### Computed mean nearest-neighbour distance and formation energy of crystals that contain yttrium

The mean nearest-neighbour distance and formation energy shown here for 12 crystals that contain yttrium were obtained by calculation, with PBE as the method and GPAW as the program. The mean atomic mass is not a calculated result. It follows directly from the formula.

| crystal | mean nearest-neighbour distance (Å) | formation energy (eV/atom) | mean atomic mass (u) |
|---|---|---|---|
| Na2YAuI6 (Fm-3m) | 3.25 | -0.9855 | 109.33 |
| Y2Cl3 (C2/m) | 2.74 | -1.9185 | 56.83 |
| Y2Pt2SbAs (R3m) | 2.79 | -1.1662 | 127.44 |
| YAu2Si2 (I4/mmm) | 2.59 | -0.5710 | 107.80 |
| LuYBiAs (R3m) | 2.95 | -1.1367 | 136.94 |
| YAlSe3 (R3c) | 2.61 | -1.2642 | 70.56 |
| LaYSc2O6 (R32) | 2.13 | -3.4682 | 41.37 |
| YAlO3 (Imma) | 1.98 | -3.2675 | 32.78 |
| YNi2 (cubic Laves) | 2.68 | -0.4346 | 68.76 |
| Y4As2S3 (P-6m2) | 2.75 | -1.6510 | 66.85 |
| YFeNi4O8 (F-43m) | 1.98 | -1.2740 | 36.25 |
| YSnSbS4 (I-4m2) | 2.74 | -0.8860 | 65.37 |

- Y2Cl3 and Y2Pt2SbAs have nearly the same mean nearest-neighbour distance, 2.74 Å and 2.79 Å, yet their mean atomic masses differ clearly: 56.83 u against 127.44 u.
- The mean nearest-neighbour distance and the mean atomic mass tend to move together. A larger mean nearest-neighbour distance usually comes with a higher mean atomic mass, but not in every case.
- The tendency does not always hold. For Y2Cl3 the mean nearest-neighbour distance is 2.74 Å, for YAu2Si2 it is 2.59 Å. The mean atomic mass of Y2Cl3 is 56.83 u, which is lower than the 107.80 u of YAu2Si2.